## Crystals of space group C2/m that contain carbon: minimum optical phonon frequency, formation energy, Young's modulus and volume per atom

The table gives calculated values for 11 crystals of space group C2/m that contain carbon. It shows the minimum optical phonon frequency, formation energy, Young's modulus and volume per atom. We used SevenNet-l3i5 in SevenNet for all of them.

| crystal | min. optical phonon at Γ (cm⁻¹) | formation energy (eV/atom) | Young's modulus (GPa) | volume per atom (Å³) |
|---|---|---|---|---|
| HfTiNb2C4 | 117 | −0.757 | 413.3 | 11.425 |
| HfNb2C3 | 95 | −0.724 | 414.6 | 11.770 |
| HfTi2C3 | 135 | −0.901 | 416.7 | 11.027 |
| Cr2Al2C3 | 189 | 0.059 | 165.4 | 10.238 |
| Ta2CrC3 | 68 | −0.327 | 370.6 | 10.471 |
| TaNbC2 | 81 | −0.583 | 414.1 | 11.343 |
| Zr6P5C | 80 | −1.293 | 145.8 | 17.629 |
| Ti2Cr2C3 | 186 | −0.558 | 225.6 | 10.480 |
| Ta2NbC3 | 63 | −0.598 | 408.7 | 11.315 |
| HfV2C3 | 96 | −0.554 | 387.1 | 10.146 |
| Zr6As5C | 58 | −1.073 | 117.1 | 19.369 |

There is a trend in the table. Crystals with a larger volume per atom tend to have a lower formation energy. The trend does not hold for HfNb2C3 and HfTi2C3. HfNb2C3 has a volume per atom of 11.770 Å³ and HfTi2C3 one of 11.027 Å³. Still, the formation energy of HfNb2C3 is higher: −0.724 eV/atom against −0.901 eV/atom. A similar volume per atom does not mean a similar formation energy. Cr2Al2C3 and HfV2C3 have 10.238 Å³ and 10.146 Å³ for volume per atom. For formation energy they have 0.059 eV/atom and −0.554 eV/atom.